**Crystals that contain phosphorus: effective hole mass and volume per atom**

We calculated the effective hole mass and volume per atom of 7 crystals that contain phosphorus with r2SCAN, using the unnamed plane-wave code, and collected the results in the table below. The mean atomic mass is not a calculated result. It follows from the formula.

```
crystal,hole mass (mₑ),volume per atom (Å³),mean atomic mass (u)
Al3CuP2S2 (P-4m2),0.816,19.442,33.8
Cd2P2O7 (C2/m),1.470,12.480,36.3
Mg6As3P (R-3m),0.556,22.906,40.2
AgPN2 (I-42d),1.282,11.030,41.7
Al2GaInAsP3 (Cm),0.253,22.241,50.8
HgP4 (P2_1/c),0.314,21.727,64.9
Rb4CdAsP (R3m),2.122,41.883,80.0
```

There is no obvious link between the effective hole mass and the volume per atom here. Of all entries, Rb4CdAsP has the largest effective hole mass (2.122 mₑ) and Al2GaInAsP3 the smallest effective hole mass (0.253 mₑ).